## A survey of crystals with the half-Heusler structure: computed volume per atom and heat capacity at 300 K

The table below collects the volume per atom and heat capacity at 300 K of 8 crystals with the half-Heusler structure, all of which were calculated at the r2SCAN level with VASP 6.6.1.

| crystal | volume per atom (Å³) | isobaric heat capacity at 300 K (J/(K·mol of atoms)) |
|---|---|---|
| InNiBi | 21.7 | 25.4 |
| InNiSn | 19.6 | 24.9 |
| PdPtSi | 15.4 | 23.5 |
| NiSiGe | 14.2 | 23.3 |
| InNiSb | 20.1 | 25.0 |
| PtRhSi | 14.8 | 22.9 |
| CoPtSi | 13.6 | 22.5 |
| PtIrSi | 15.0 | 22.9 |

At one end of the range of heat capacities at 300 K stands InNiBi with 25.4 J/(K·mol of atoms), at the other CoPtSi with 22.5 J/(K·mol of atoms). The data suggest that the heat capacity at 300 K is generally higher in crystals whose volume per atom is larger. A counterexample is provided by PtIrSi, whose volume per atom is larger than that of NiSiGe (15.0 Å³ against 14.2 Å³) while its heat capacity at 300 K is lower (22.9 J/(K·mol of atoms) against 23.3 J/(K·mol of atoms)).